## Elastic constant C11, elastic constant C44 and maximum zone-centre phonon frequency without LO shift computed for crystals that contain gold

Calculated values of elastic constant C11, elastic constant C44 and maximum zone-centre phonon frequency without LO shift for 9 crystals that contain gold follow. Method: PET-OMAD-S, program: UPET. The mean atomic mass is not a calculated result. It follows from the formula.

```
crystal             C11 (GPa)  C44 (GPa)  mean atomic mass (u)  max. phonon at Γ, no LO shift (cm⁻¹)
AuPd4 (R-3m)              249      33.65                 124.5                                220.27
AuPd3 (Cu3Au type)        201      61.25                 129.1                                209.11
Cu3Au (Cu3Au type)        191      66.40                  96.9                                218.05
HfGaAu2 (Heusler)         140      25.29                 160.5                                119.94
InAu2Pd (P3m1)            131      48.44                 153.8                                205.81
CuAuPdSn2 (P3m1)          131      14.32                 120.9                                213.60
BaAuAs (P6_3/mmc)         121      27.04                 136.4                                152.71
In3Au2Sb (R3m)             82       7.94                 143.4                                128.86
Na2AuSn (F-43m)            56      23.77                  90.4                                205.26
```

As a rule, the entries with higher elastic constants C44 also show higher elastic constants C11. Compare Cu3Au with AuPd4: elastic constant C44 66.40 GPa and 33.65 GPa, elastic constant C11 191 GPa and 249 GPa. Here the higher elastic constant C44 comes with the lower elastic constant C11. The elastic constant C11 is highest for AuPd4 at 249 GPa and lowest for Na2AuSn at 56 GPa.